Crystals of space group I4/mcm that contain sulfur: calculated lattice parameter a and band gap

For 9 crystals of space group I4/mcm that contain sulfur I computed lattice parameter a and band gap at the r2SCAN level in GPAW. The table gives the values.

| crystal | a (Å) | band gap (eV) |
|---|---|---|
| GaS | 7.49 | 0.394 |
| MgPbS2 | 7.25 | 0.298 |
| HgPbS2 | 7.27 | 0.427 |
| InTlS2 | 7.88 | 1.177 |
| InS | 7.85 | 0.386 |
| PbS2 | 6.15 | 0.228 |
| CdPbS2 | 7.27 | 0.317 |
| AlGaS2 | 7.53 | 0.379 |
| BePbS2 | 7.13 | 0.000 |

In most cases I see a larger lattice parameter a go along with a larger band gap. An exception is HgPbS2: its band gap (0.427 eV) is larger than that of AlGaS2 (0.379 eV), yet its lattice parameter a (7.27 Å) is smaller than that of AlGaS2 (7.53 Å). For the 5 crystals that contain lead, the lattice parameter a averages 7.01 Å. For all other crystals in the table it averages 7.69 Å. Of all the crystals, InTlS2 has the largest lattice parameter a, at 7.88 Å, and PbS2 has the smallest, at 6.15 Å.